## Crystals that contain silver compared by minimum direct gap and volume per atom

Each of the 9 crystals that contain silver in the table has its minimum direct gap and volume per atom listed, as calculated with PBEsol in GPAW.

```
crystal    structure  minimum direct gap (eV)  volume per atom (Å³)
NaAg2PS4       I-42m                    1.901                21.722
LiAgSe3C          Cc                    1.250                20.601
AgNbO3          C2/m                    1.685                14.210
AgI         wurtzite                    1.227                33.855
AgNbO3        P4/mbm                    0.795                11.907
Ag6ICl5         Cmmm                    2.236                21.456
Ag2Ge2O3        R-3m                    0.539                14.276
GaCd2AgS4      I-42m                    0.845                22.895
Ag2Se           Cmcm                    0.415                21.591
```

No crystal here exceeds the volume per atom of AgI, which is 33.855 Å³, and none falls below that of AgNbO3 (P4/mbm), which is 11.907 Å³. Knowing the minimum direct gap of a crystal in this table tells little about its volume per atom.

For the 3 crystals that contain oxygen, the mean volume per atom is 13.464 Å³. For all other crystals it is 23.687 Å³. A close match in minimum direct gap does not mean a close volume per atom: LiAgSe3C (1.250 eV, 20.601 Å³) and AgI (1.227 eV, 33.855 Å³) show this.